For 8 crystals of space group P-4m2 that contain tellurium I calculated formation energy and lattice parameter a with PBE. The runs were done in GPAW, and the results are in the table. Note on the mass column: it is determined by the formula and involves no calculation.

```
crystal   formation energy (eV/atom)  mean atomic mass (u)  a (Å)
KCuTeN2                         0.71                  51.7  4.022
Li2FeTe2                       −0.48                  65.0  4.402
MgCu2Te2                       −0.27                  81.3  4.626
MgMnTe2                        −0.49                  83.6  4.510
InCuTe2                        −0.28                 108.4  4.456
MnHgTe2                        −0.13                 127.7  4.598
HgZnTe2                        −0.32                 130.3  4.514
HgPbTe2                        −0.17                 165.7  4.882
```

- The lattice parameter a of HgPbTe2 is the largest in the set (4.882 Å), and that of KCuTeN2 is the smallest (4.022 Å).
- Crystals with a larger lattice parameter a tend to have a higher mean atomic mass as well, though not without exceptions.
- Compare MgCu2Te2 with InCuTe2: lattice parameter a 4.626 Å against 4.456 Å, so MgCu2Te2 has the larger lattice parameter a. Its mean atomic mass, 81.3 u, is still lower than the 108.4 u of InCuTe2.
- MgCu2Te2 and MnHgTe2 have nearly the same lattice parameter a (4.626 Å and 4.598 Å) but clearly different mean atomic mass (81.3 u and 127.7 u).
- The 3 crystals that contain mercury have a mean lattice parameter a of 4.665 Å, the rest a mean of 4.403 Å.